6 crystals of space group P4/nmm that contain oxygen were calculated with PBE in the unnamed plane-wave code. The table gives their transverse speed of sound and elastic constant C12. The mean atomic mass is derived from the composition alone, not from the calculations.

| crystal | transverse speed of sound (km/s) | mean atomic mass (u) | C12 (GPa) |
|---|---|---|---|
| WO3 | 3.6 | 57.96 | 180.79 |
| LaZnSbO | 1.8 | 85.51 | 38.13 |
| NbPO5 | 3.6 | 29.12 | 60.07 |
| NaLaSO | 2.4 | 52.49 | 30.01 |
| LaClO | 2.5 | 63.45 | 46.54 |
| TaPO5 | 3.4 | 41.70 | 54.22 |

As a rule, the entries with higher transverse speeds of sound also show higher elastic constants C12. Compare NaLaSO with LaZnSbO: transverse speed of sound 2.4 km/s and 1.8 km/s, elastic constant C12 30.01 GPa and 38.13 GPa. Here the higher transverse speed of sound comes with the lower elastic constant C12.